Table of density and volume per atom for crystals of space group P6/mmm

Below are 13 crystals of space group P6/mmm with their density and volume per atom. The values come from calculations with PBE, run in the unnamed plane-wave code. The mean atomic mass was not calculated with the other values. It is taken from the formula.

| crystal | density (g/cm³) | volume per atom (Å³) | mean atomic mass (u) |
|---|---|---|---|
| WB5 | 8.18 | 8.1 | 39.6 |
| Be3CdO4 | 4.01 | 10.5 | 25.4 |
| NbMnN2 | 4.93 | 14.8 | 44.0 |
| Mo2S | 7.75 | 16.0 | 74.7 |
| CuAu | 12.71 | 17.0 | 130.3 |
| Ga4O | 5.19 | 18.9 | 59.0 |
| In3B2As | 6.31 | 19.4 | 73.5 |
| Ca2B5 | 1.61 | 19.7 | 19.2 |
| Mg3GeN | 2.31 | 22.9 | 31.9 |
| SnP5 | 2.80 | 27.1 | 45.6 |
| ScInS3 | 2.92 | 29.1 | 51.2 |
| MgGa2S5 | 2.08 | 32.3 | 40.5 |
| Cs3Pb2S3 | 2.84 | 66.5 | 113.7 |

The density is highest for CuAu (12.71 g/cm³) and lowest for Ca2B5 (1.61 g/cm³). Most pairs of crystals follow one pattern. The one with the larger volume per atom has the lower density. Compare Cs3Pb2S3 and Ca2B5. The volume per atom is larger for Cs3Pb2S3 (66.5 Å³) than for Ca2B5 (19.7 Å³). The density is higher for Cs3Pb2S3 (2.84 g/cm³) than for Ca2B5 (1.61 g/cm³). The higher density of Cs3Pb2S3 comes from heavier atoms. Their mean mass is 113.7 u, against 19.2 u for Ca2B5. This outweighs the larger volume per atom of Cs3Pb2S3. Density is mean atomic mass divided by volume per atom. For volume per atom, In3B2As and Ca2B5 are close, at 19.4 Å³ and 19.7 Å³. For density they are far apart, at 6.31 g/cm³ and 1.61 g/cm³.